**Computed values: minimum direct gaps of crystals that contain molybdenum**

Quantum ESPRESSO 7.5 was used with PBE to calculate the minimum direct gaps of 8 crystals that contain molybdenum. The table gives the results. The crystal structures were relaxed beforehand with PBE+D3(BJ). Mean atomic mass depends only on the formula. It is not a result of the calculations.

```
crystal           mean atomic mass (u)  minimum direct gap (eV)
MoTeSe (P-6m2)                  100.84                     0.64
Mo2Se3S (P-6m2)                  76.81                     0.90
Mo4Te3S5 (Cm)                    77.24                     0.92
MoSe2 (R3m)                      84.63                     1.54
W2Mo2SeS7 (P3m1)                 71.91                     1.56
MoSeS (P-3m1)                    68.99                     1.59
MoSeS (P6_3mc)                   68.99                     1.60
MoS2 (R3m)                       53.36                     1.78
```

In most pairs of crystals, the one with the larger minimum direct gap has the lower mean atomic mass. MoSe2 is an exception. Its minimum direct gap is larger than that of Mo2Se3S, 1.54 eV against 0.90 eV. Yet its mean atomic mass is higher, 84.63 u against 76.81 u. The minimum direct gap ranges from 0.64 eV for MoTeSe to 1.78 eV for MoS2.